The table lists the formation energy, mean nearest-neighbour distance and minimum direct gap of 10 crystals that contain tellurium, calculated with LDA in CP2K. The mean atomic mass is given for reference. It comes from the formula, not from the calculations.

| crystal | structure | formation energy (eV/atom) | mean nearest-neighbour distance (Å) | minimum direct gap (eV) | mean atomic mass (u) |
|---|---|---|---|---|---|
| KYTe2 | R-3m | −1.4778 | 3.1297 | 2.01 | 95.80 |
| ScBiTeSe2 | R3m | −0.8737 | 2.7948 | 0.69 | 107.90 |
| MgTe | NiAs type | −0.8083 | 2.9585 | 1.84 | 75.95 |
| ScInTe3 | P3m1 | −0.5724 | 2.7767 | 0.45 | 108.52 |
| In4TeSeS2 | Pm | −0.4901 | 2.5878 | 1.05 | 91.25 |
| ScBiSb2Te6 | R3m | −0.4173 | 2.9784 | 0.41 | 126.31 |
| Cd4Te3Se | Pmm2 | −0.4024 | 2.7079 | 0.45 | 113.93 |
| YGeSb3Te7 | P3m1 | −0.3809 | 2.9738 | 0.34 | 118.33 |
| GeBi3SbTe7 | P3m1 | −0.1627 | 3.0325 | 0.23 | 142.88 |
| SbAsTe2Se | R3m | −0.1182 | 2.8720 | 0.26 | 106.17 |

Of all entries, SbAsTe2Se has the highest formation energy (−0.1182 eV/atom). The lowest belongs to KYTe2 (−1.4778 eV/atom). The formation energy and the minimum direct gap tend to move in opposite directions. Where the formation energy is higher, the minimum direct gap is mostly smaller. The tendency does not hold for MgTe and ScBiTeSe2. Although MgTe has the higher formation energy, −0.8083 eV/atom against −0.8737 eV/atom, its minimum direct gap of 1.84 eV is larger than the 0.69 eV of ScBiTeSe2. Mean formation energy: −0.2698 eV/atom for the 4 crystals that contain antimony, −0.7708 eV/atom for the rest.